Ionisation energy, band gap and electron affinity for a set of films that contain oxygen

The table lists the ionisation energy, band gap and electron affinity of 11 films that contain oxygen, calculated with PBE+D4 in CP2K. All structures had been relaxed with PBEsol prior to these calculations.

```
crystal         crystal structure    film  ionisation energy (eV)  band gap (eV)  electron affinity (eV)
Sr4Sb2O(100)               I4/mmm   9.9 Å                     2.7          0.434                     2.3
Ca4P2O(100)                I4/mmm   8.9 Å                     2.9          0.914                     2.0
InCuO2(11-20)            P6_3/mmc   8.3 Å                     4.5          0.152                     4.3
Ag2O(111)                   Pn-3m  10.9 Å                     5.0          0.371                     4.7
ZnO(10-10)               wurtzite   8.4 Å                     5.8          1.084                     4.8
Li2HIO(001)                  Pnma   6.5 Å                     6.0          4.040                     1.9
Cs2BrClO6(010)                 Cm   9.6 Å                     6.5          4.191                     2.3
Si2N2O(010)                Cmc2_1  11.0 Å                     6.6          3.132                     3.5
Ga2O3(100)                   C2/m  17.9 Å                     7.0          2.248                     4.8
CaSb2O6(11-20)              P-31m   5.3 Å                     7.2          1.752                     5.5
SiO2(0001)                 P3_221   9.1 Å                     8.4          3.987                     4.4
```

Crystals with a larger band gap tend to have a higher ionisation energy. Compared with CaSb2O6(11-20), Li2HIO(001) has a larger band gap (4.040 eV against 1.752 eV), while its ionisation energy is lower (6.0 eV against 7.2 eV). Despite similar band gap (4.040 eV for Li2HIO(001), 3.987 eV for SiO2(0001)), the ionisation energy differs markedly: 6.0 eV against 8.4 eV.